This table reports calculated minimum direct gap, density and effective electron mass for 7 crystals that contain aluminium. The calculations used HSE06 in the unnamed code.

| crystal | minimum direct gap (eV) | density (g/cm³) | electron mass (mₑ) |
|---|---|---|---|
| Sc2Al2InN5 (C2/m) | 3.24 | 5.26 | 0.525 |
| Al2Ga4As3P3 (P3m1) | 1.82 | 4.16 | 0.198 |
| AlInCu2SeS3 (P1) | 1.93 | 4.42 | 0.196 |
| LaLuAl2O6 (P4/mmm) | 4.93 | 7.50 | 0.451 |
| ZnAlCuSe3 (Cm) | 1.76 | 4.86 | 0.153 |
| Zn2AlAgTe4 (I-42m) | 1.98 | 5.39 | 0.130 |
| Al5Ga3Sb4As4 (Cm) | 0.72 | 4.41 | 0.203 |

Across the table, density and minimum direct gap tend to increase together: crystals with a higher density mostly have a larger minimum direct gap. Comparing ZnAlCuSe3 with Al2Ga4As3P3 gives a counterexample. The density of ZnAlCuSe3 (4.86 g/cm³) exceeds that of Al2Ga4As3P3 (4.16 g/cm³), while the minimum direct gap of ZnAlCuSe3 (1.76 eV) is smaller than that of Al2Ga4As3P3 (1.82 eV). With 7.50 g/cm³, LaLuAl2O6 shows the highest density of the crystals listed, whereas Al2Ga4As3P3 shows the lowest density, 4.16 g/cm³.

The calculations say nothing about whether all of these crystals can be made, and some of them exist only on paper.